Maximum shift of a host atom and outward shift of the neighbours for a set of point defects in crystals that contain sulfur

We consider here 7 point defects in crystals that contain sulfur, whose maximum shift of a host atom and outward shift of the neighbours were computed with LDA in the unnamed code and are listed in the table that follows.

| crystal | crystal structure | defect | max. shift of a host atom (Å) | mean outward shift of neighbours (Å) |
|---|---|---|---|---|
| Hg8Te2Se3S3 | P3m1 | Hg vacancy (site 8 of 8), cell of 47 atoms | 0.48 | −0.137 |
| In4SeS5 | C2 | S-on-Se antisite, cell of 40 atoms | 0.10 | −0.068 |
| MgCdS2 | P3m1 | S vacancy (next to 1 Cd and 3 Mg), cell of 35 atoms | 0.82 | −0.250 |
| Cr2S3 | R-3 | Cr vacancy (site 3 of 3), cell of 29 atoms | 0.12 | −0.043 |
| CaSeS | Cc | S vacancy, cell of 23 atoms | 0.66 | −0.638 |
| PbS | – | S vacancy, sheet, cell of 35 atoms | 0.30 | −0.146 |
| Cd2HgSeS2 | Cm | S vacancy (next to 3 Cd and 1 Hg), cell of 35 atoms | 1.22 | −0.346 |

The maximum shift of a host atom is largest for the S vacancy in Cd2HgSeS2, with 1.22 Å, and smallest for the S-on-Se antisite in In4SeS5, with 0.10 Å. A larger outward shift of the neighbours tends to go with a smaller maximum shift of a host atom in this table. Compare the Hg vacancy in Hg8Te2Se3S3 with the S vacancy in PbS. With −0.137 Å against −0.146 Å, the Hg vacancy in Hg8Te2Se3S3 has a larger outward shift of the neighbours, yet its maximum shift of a host atom of 0.48 Å is larger than the 0.30 Å of the S vacancy in PbS.